**Volume per atom and formation energy of crystals that contain aluminium**

The workflow computed volume per atom and formation energy for 14 crystals that contain aluminium. It used MACE-MPA-0 as the method and MACE as the program. The results are collected in the following table.

| crystal | structure | volume per atom (Å³) | formation energy (eV/atom) |
|---|---|---|---|
| LaAl2Ga5O12 | R3 | 10.43 | -2.4077 |
| SrNbAl2O6 | R32 | 10.53 | -2.7854 |
| Ta3NbAl4O16 | Immm | 10.64 | -3.0072 |
| MgHfAl2O6 | P-3m1 | 10.66 | -3.0942 |
| ScAl2GaO6 | Pm | 10.83 | -2.9277 |
| Sc4AlInN6 | Cmmm | 11.33 | -1.3720 |
| Al3InCd2O8 | Cm | 11.76 | -2.2283 |
| AlCuSi2O6 | C2/c | 14.36 | -2.6083 |
| K2ZrAl2O6 | R-3m | 16.37 | -2.6890 |
| Nb3Al | Pm-3n | 17.64 | -0.2082 |
| GaAlP2 | F-43m | 20.83 | -0.5282 |
| Al4As3P | P-43m | 22.65 | -0.5184 |
| Al3Sb2P | Imm2 | 26.21 | -0.2767 |
| Al3GaSb4 | I-42m | 29.88 | -0.1693 |

Of all crystals in the table, Al3GaSb4 has the largest volume per atom, with 29.88 Å³. LaAl2Ga5O12 has the smallest, with 10.43 Å³. As a rule, the formation energy is higher in crystals whose volume per atom is larger. The tendency does not hold for every pair. For ScAl2GaO6, the volume per atom is larger than for LaAl2Ga5O12 (10.83 Å³ and 10.43 Å³), but the formation energy is lower (-2.9277 eV/atom and -2.4077 eV/atom). The 8 crystals that contain oxygen have a mean volume per atom of 11.95 Å³. The other crystals have a mean volume per atom of 21.42 Å³.

These calculations do not show whether all of the crystals can be made. Some of them exist only on paper.